Films with (010) faces: ionisation energy, minimum direct gap and electron affinity

For 11 films with (010) faces, the ionisation energy, minimum direct gap and electron affinity were calculated with HSE06, using VASP 6.6.1. The results are gathered in the table below. The crystal structures were relaxed beforehand with PBE, a different method from the one used for these values.

```
crystal	crystal structure	film	ionisation energy (eV)	minimum direct gap (eV)	electron affinity (eV)
GeSnO4(010)	Cmmm	6.6 Å	8.90	2.73	6.22
TiO2(010)	Pbca	9.3 Å	8.96	4.13	4.83
Sc2Se3(010)	Pnma	5.7 Å	6.43	2.24	4.20
AgBiS(010)	Pnma	6.6 Å	5.22	1.29	4.12
Ga2InSb3(010)	Imm2	20.2 Å	4.83	0.84	3.98
KScBr4(010)	Cmmm	15.9 Å	7.50	3.62	3.88
BiSeI(010)	Pnma	8.4 Å	6.32	2.69	3.68
HfTiO4(010)	P2_1/m	7.3 Å	8.45	5.13	3.41
Lu2YSc3In3N9(010)	–	7 Å, Lu at the surface	4.63	2.45	2.38
Na2S(010)	Pnma	6.5 Å	4.76	2.68	2.08
ScAlGaN3(010)	Imm2	8.8 Å	5.11	3.19	1.92
```

Crystals with a larger electron affinity tend to have a higher ionisation energy as well. AgBiS(010) and HfTiO4(010) are one example that goes against this tendency. AgBiS(010) has the larger electron affinity (4.12 eV against 3.41 eV), but its ionisation energy is lower: 5.22 eV against 8.45 eV. On average, the electron affinity is 4.82 eV for the 3 crystals that contain oxygen and 3.28 eV for the rest.